Computed electron affinity, ionisation energy and band gap for films with (11-20) faces

Each of the 15 films with (11-20) faces in the table was calculated with PBE using CP2K 2026.2, and the columns give their electron affinity, ionisation energy and band gap. These calculations start from structures relaxed with PBEsol, not with the method used for the properties themselves.

| crystal | crystal structure | film | electron affinity (eV) | ionisation energy (eV) | band gap (eV) |
|---|---|---|---|---|---|
| AlInCu2O4(11-20) | R-3m | 6.1 Å | 4.26 | 4.5 | 0.259 |
| Zn3SeS2(11-20) | P3m1 | 7.7 Å | 3.58 | 5.9 | 2.321 |
| ZnCdO2(11-20) | R3m | 6.7 Å | 4.82 | 5.8 | 0.933 |
| YScAl2N4(11-20) | R-3m | 6.2 Å | 2.11 | 3.6 | 1.474 |
| BaSrHgAs2(11-20) | P3m1 | 4.6 Å | 3.15 | 3.9 | 0.753 |
| ZnGeN2(11-20) | R3m | 8.0 Å | 5.07 | 5.5 | 0.432 |
| HfSiC2(11-20) | R3m | 6.6 Å | 2.94 | 3.8 | 0.848 |
| GaAlAs2(11-20) | P3m1 | 6.0 Å | 4.52 | 5.4 | 0.879 |
| GePb2C(11-20) | R3m | 4.0 Å | 4.01 | 4.5 | 0.483 |
| MgAlInO4(11-20) | R3m | 8.2 Å | 3.90 | 5.8 | 1.933 |
| SrCa3O4(11-20) | R-3m | 3.4 Å | 1.22 | 3.6 | 2.350 |
| Si2GeSn(11-20) | R3m | 8.2 Å, H-capped | 3.31 | 4.6 | 1.327 |
| NaInS2(11-20) | R-3m | 5.7 Å | 3.49 | 4.9 | 1.388 |
| ZrSiC2(11-20) | P6_3mc | 6.7 Å | 2.71 | 3.5 | 0.827 |
| Al2Ga3P4N(11-20) | R3m | 7.5 Å | 4.11 | 5.6 | 1.522 |

Of the crystals listed, ZnGeN2(11-20) has the largest electron affinity, 5.07 eV, and SrCa3O4(11-20) the smallest, 1.22 eV. The electron affinity and the ionisation energy go roughly hand in hand: a larger electron affinity usually comes with a higher ionisation energy. GaAlAs2(11-20) and Zn3SeS2(11-20) show that the rule can fail. The electron affinity is larger for GaAlAs2(11-20) (4.52 eV) than for Zn3SeS2(11-20) (3.58 eV), whereas the ionisation energy is lower for GaAlAs2(11-20) (5.4 eV) than for Zn3SeS2(11-20) (5.9 eV). The 3 crystals that contain zinc have a mean electron affinity of 4.49 eV, compared with 3.31 eV for the rest.